The following table reports calculated values of the mean nearest-neighbour distances for 13 crystals that contain tungsten, obtained at the r2SCAN+D3(BJ) level in VASP 6.6.1. The mean atomic mass requires no calculation, since it is fixed by the formula of each crystal.

| crystal | mean nearest-neighbour distance (Å) | mean atomic mass (u) |
|---|---|---|
| PtW2MoTe8 (Pm) | 2.7068 | 140.0 |
| W3MoTe4Se4 (Pm) | 2.6220 | 122.8 |
| W2TeSe3 (P3m1) | 2.5657 | 122.0 |
| W3SnSe8 (Imm2) | 2.5517 | 108.5 |
| WMo3Te4S4 (Pm) | 2.5245 | 92.5 |
| WSnSeS3 (P3m1) | 2.5185 | 79.6 |
| W2Se3S (Pmn2_1) | 2.4671 | 106.1 |
| WSe3 (P6/mmm) | 2.4545 | 105.2 |
| W2SeS3 (Pmm2) | 2.4246 | 90.5 |
| WMoS4 (P-6m2) | 2.4027 | 68.0 |
| Re2W2SeS7 (Pm) | 2.3947 | 87.0 |
| WS3 (P4/ncc) | 2.1872 | 70.0 |
| WMo3S12 (P4) | 2.1543 | 53.5 |

Taken together, the entries show the mean atomic mass growing with the mean nearest-neighbour distance in most cases, so that a larger mean nearest-neighbour distance mostly goes with a higher mean atomic mass. One pair that goes against it is WMo3Te4S4 and W2Se3S. Although WMo3Te4S4 has the larger mean nearest-neighbour distance, 2.5245 Å compared with 2.4671 Å, its mean atomic mass of 92.5 u is lower than the 106.1 u of W2Se3S. Likewise, WSnSeS3 has a larger mean nearest-neighbour distance than WSe3, with 2.5185 Å against 2.4545 Å, but its mean atomic mass of 79.6 u is nonetheless lower than that of WSe3, which is 105.2 u. WMo3S12 has the smallest mean nearest-neighbour distance in the table, 2.1543 Å, whereas that of PtW2MoTe8, 2.7068 Å, is the largest.